### Crystals of four elements compared by effective electron mass and band gap

The table below lists the effective electron mass and band gap of 11 crystals of four elements, all calculated with TPSS in VASP. Before these calculations, the structures had been relaxed with PBEsol, which is another method.

| crystal | structure | electron mass (mₑ) | band gap (eV) |
|---|---|---|---|
| KNaMg2As2 | P4mm | 0.15 | 1.208 |
| ZrHfPb2O6 | I4mm | 0.32 | 2.223 |
| Al3GaIn2P6 | P31m | 0.33 | 1.622 |
| Lu2YAlO6 | I4/m | 0.33 | 2.872 |
| ZnPbSeS | P3m1 | 0.38 | 0.888 |
| BePbSeS | P3m1 | 0.44 | 0.462 |
| Mg2SnH2O5 | Imm2 | 0.47 | 2.600 |
| Na4MgCdCl8 | P2/m | 0.52 | 4.449 |
| BaSrTi2O6 | Pm | 0.65 | 2.028 |
| CdMoSiO6 | P312 | 1.17 | 1.891 |
| BaV2Ni2O8 | R-3 | 4.68 | 1.430 |

Of all the crystals listed, BaV2Ni2O8 has the largest effective electron mass and KNaMg2As2 the smallest effective electron mass: 4.68 mₑ and 0.15 mₑ, respectively. As far as this table goes, the effective electron mass doesn't follow the band gap in any consistent way.